### Crystals of space group Pna2_1: lattice parameter a and effective electron mass

The table lists lattice parameter a and effective electron mass for 6 crystals of space group Pna2_1, calculated with LDA in SIESTA.

| crystal | a (Å) | electron mass (mₑ) |
|---|---|---|
| LiGaSe2 | 6.8024 | 0.236 |
| ZnSiN2 | 5.1916 | 0.346 |
| LiAlSe2 | 6.7749 | 0.240 |
| ZnGeN2 | 5.4176 | 0.194 |
| LiInSe2 | 7.1681 | 0.210 |
| MgSiAs2 | 6.8015 | 0.376 |

LiInSe2 has the largest lattice parameter a (7.1681 Å), ZnSiN2 the smallest lattice parameter a (5.1916 Å). Across the table, lattice parameter a and effective electron mass vary without a clear relation. With lattice parameter a values of 6.8024 Å and 6.8015 Å, LiGaSe2 and MgSiAs2 are close, yet their effective electron mass differs clearly: 0.236 mₑ against 0.376 mₑ.